In a series of VASP 6.6.1 calculations with PBE+rVV10L, the minimum direct gaps were determined for 9 crystals of three elements, and the table summarizes the outcome. All calculations start from crystal structures that had been relaxed beforehand with PBE+D3(BJ). The column giving the mean atomic mass is determined by the formula of each crystal rather than by the calculations.

\begin{tabular}{lrr}
\hline
crystal & mean atomic mass (u) & minimum direct gap (eV) \\
\hline
Sc4Te3Se3 (P2/m) & 80.0 & 0.400 \\
Sn3Se4S2 (P-3m1) & 81.8 & 0.832 \\
MoSeS (P-6m2) & 69.0 & 0.901 \\
MoSeS (P3m1) & 69.0 & 0.933 \\
SrSbSe3 (R-3) & 89.3 & 1.561 \\
LiSbO2 (P3m1) & 40.2 & 1.747 \\
AlB3N4 (Pmm2) & 14.4 & 2.660 \\
MgH2O2 (P-3m1) & 11.7 & 4.397 \\
AsPO4 (Pnma) & 28.3 & 4.854 \\
\hline
\end{tabular}

At the upper end of the minimum direct gap values stands AsPO4 with 4.854 eV, and at the lower end stands Sc4Te3Se3 with 0.400 eV. Crystals with a larger minimum direct gap tend to have a lower mean atomic mass, although the trend is not strict. Not all crystals follow the trend, as SrSbSe3 and Sc4Te3Se3 show. The minimum direct gap is larger for SrSbSe3 (1.561 eV versus 0.400 eV), but the mean atomic mass of SrSbSe3, 89.3 u, is higher than that of Sc4Te3Se3, 80.0 u. For the 5 crystals that contain selenium, the mean minimum direct gap is 0.925 eV, and for all other crystals in the table it is 3.415 eV.